Listed here are the minimum direct gap and electron affinity of 13 films that contain gallium. Each value was computed with rSCAN in VASP. The structures were relaxed with PBE before these calculations.

| crystal | crystal structure | film | minimum direct gap (eV) | electron affinity (eV) |
|---|---|---|---|---|
| AgGaS2(110) | I-42d | 4.1 Å | 2.956 | 3.868 |
| GaAl3N4(11-20) | P3m1 | 7.9 Å | 2.740 | 3.206 |
| GaAlN2(11-20) | R3m | 9.5 Å | 2.451 | 3.645 |
| GaP(0001) | R-3m | 6.4 Å | 2.305 | 3.071 |
| AlGa2P2N(010) | Cm | 7.3 Å | 2.133 | 3.800 |
| GaAgSbCl(11-20) | R3m | 8.7 Å | 1.858 | 3.777 |
| Al2Ga3As5(100) | Imm2 | 8.1 Å | 1.413 | 4.038 |
| AlGaPN(11-20) | P3m1 | 7.1 Å | 1.352 | 4.321 |
| Ga3In2As5(100) | Imm2 | 8.4 Å | 1.236 | 4.002 |
| AlGa2SbAs2(11-20) | P3m1 | 10.4 Å | 1.153 | 4.176 |
| Al3Ga2As5(100) | I-4m2 | 6.1 Å | 0.893 | 4.967 |
| GaSb(110) | zinc blende | 13.2 Å | 0.790 | 4.157 |
| GaInBiAs(11-20) | R3m | 8.9 Å | 0.687 | 4.002 |

Of these crystals, Al3Ga2As5(100) has the largest electron affinity, at 4.967 eV. GaP(0001) has the smallest electron affinity, at 3.071 eV. Crystals with a larger minimum direct gap mostly have a smaller electron affinity. Compare AlGaPN(11-20) and GaInBiAs(11-20). The minimum direct gap is larger for AlGaPN(11-20) (1.352 eV) than for GaInBiAs(11-20) (0.687 eV). The electron affinity is larger for AlGaPN(11-20) (4.321 eV) than for GaInBiAs(11-20) (4.002 eV).